## Calculated values of maximum zone-centre phonon frequency without LO shift, minimum optical phonon frequency and effective hole mass across crystals that contain strontium

This table summarises the maximum zone-centre phonon frequency without LO shift, minimum optical phonon frequency and effective hole mass of 9 crystals that contain strontium. Each value comes from a PBE calculation run in CP2K 2026.2.

| crystal | structure | max. phonon at Γ, no LO shift (cm⁻¹) | min. optical phonon at Γ (cm⁻¹) | hole mass (mₑ) |
|---|---|---|---|---|
| SrCaO2 | P-6m2 | 482 | 136.8 | 0.80 |
| BaSrSO | R3m | 301 | 76.2 | 0.64 |
| SrLi3GaTe4 | P-43m | 370 | 46.3 | 0.77 |
| SrLi3InTe4 | P-43m | 344 | 44.6 | 0.87 |
| SrLi3ScTe4 | P-43m | 336 | 43.5 | 0.68 |
| SrHfS3 | cubic perovskite | 343 | -61.2 | 0.59 |
| SrTiO3 | P4mm | 550 | -82.0 | 1.18 |
| Sr2HfSnO6 | Fm-3m | 789 | -146.9 | 1.24 |
| Sr2TiPbO6 | P4/mmm | 725 | -284.4 | 1.33 |

In terms of effective hole mass, the extremes are Sr2TiPbO6 (1.33 mₑ) and SrHfS3 (0.59 mₑ). The maximum zone-centre phonon frequency without LO shift and the effective hole mass broadly move together: crystals with a higher maximum zone-centre phonon frequency without LO shift mostly show a larger effective hole mass. The tendency does not hold for SrCaO2 and SrLi3InTe4. The maximum zone-centre phonon frequency without LO shift is 482 cm⁻¹ for SrCaO2 and 344 cm⁻¹ for SrLi3InTe4, while the effective hole mass is 0.80 mₑ and 0.87 mₑ respectively, so the effective hole mass of SrCaO2 is smaller. In the table of phonon frequencies, negative entries stand for imaginary frequencies. Any such entry means that the structure is not stable as given.